For 10 crystals of three elements, the mean nearest-neighbour distance, elastic constant C12 and elastic constant C13 were calculated with UPET at the PET-OMat-S level. The results are given in the table.

```
crystal   structure  mean nearest-neighbour distance (Å)  C12 (GPa)  C13 (GPa)
NaSrP        P4/nmm                                 2.82          2       12.5
Ag4PtIr3      P-6m2                                 2.76        153      105.5
MnFeW2       P4/mmm                                 2.60        203      222.9
Cu7SiGe        P3m1                                 2.47        107       76.2
NiPtSi     P6_3/mmc                                 2.42        198      184.6
CoNiW4         R-3m                                 2.40        247      189.9
Zn6TeS5        P3m1                                 2.38         39       34.1
Al2PN         P-3m1                                 2.21         97       80.7
Ge4PbC5         R3m                                 2.01         59       44.1
Cr3Al4C6       R-3m                                 2.00        170       91.1
```

Among the crystals listed, the elastic constant C13 is highest for MnFeW2, at 222.9 GPa, and lowest for NaSrP, at 12.5 GPa. The elastic constant C12 and the elastic constant C13 are found to rise together in most cases. A departure from this tendency is seen for Cu7SiGe and Al2PN. Although the elastic constant C12 of Cu7SiGe (107 GPa) is higher than that of Al2PN (97 GPa), its elastic constant C13 is lower, at 76.2 GPa against 80.7 GPa.